Below, substitution energy and change in volume per atom for 15 point defects in crystals that contain hafnium. All of it was calculated in the unnamed plane-wave code at the r2SCAN+rVV10 level.

```
crystal     crystal structure                      defect  substitution energy (eV)  change in volume (%)
Ba3HfTi2O9               Pmm2   K-doped, cell of 30 atoms                     4.726                  -0.2
Hf4Co7Ge6               Im-3m  Ni-doped, cell of 34 atoms                     0.057                   0.4
HfTaSeS3                 P3m1   Y-doped, cell of 24 atoms                     0.281                   0.1
HfNbS4                  P-3m1  Sb-doped, cell of 24 atoms                     2.654                   3.8
ZrHf2Se4S2                 Cm  As-doped, cell of 27 atoms                     2.707                  -1.3
ZrHfC2                   R-3m  Ge-doped, cell of 64 atoms                     3.116                   1.7
HfS2                CdI2 type  Cl-doped, cell of 27 atoms                    -0.043                  -0.3
HfCu2Se3                 C2/m  Cl-doped, cell of 24 atoms                     0.790                   0.1
Y4HfN5                   I4/m   S-doped, cell of 30 atoms                     0.867                   3.1
HfTi2N3                  P2/m   O-doped, cell of 24 atoms                    -1.402                   0.2
ZrHfH4                   Imma  Ta-doped, cell of 24 atoms                     1.823                  -2.3
HfSiO4               I4_1/amd  Ru-doped, cell of 48 atoms                    11.028                  -0.5
Hf5N4                    R-3m   C-doped, cell of 36 atoms                     1.227                   0.4
SrHfO3                 I4/mcm  Bi-doped, cell of 40 atoms                     9.322                   1.7
HfPt3                P6_3/mmc  Nb-doped, cell of 32 atoms                     2.223                  -0.3
```

The largest change in volume per atom belongs to Sb-doped HfNbS4, at 3.8 %, and the smallest change in volume per atom to Ta-doped ZrHfH4, at -2.3 %. Plot change in volume per atom against substitution energy for this set and you get a scatter without an obvious trend. Compare Sb-doped HfNbS4 and As-doped ZrHf2Se4S2: the substitution energy is almost equal (2.654 eV against 2.707 eV), the change in volume per atom is not (3.8 % against -1.3 %). The defects are neutral, and their energies refer to atoms exchanged with the pure elements.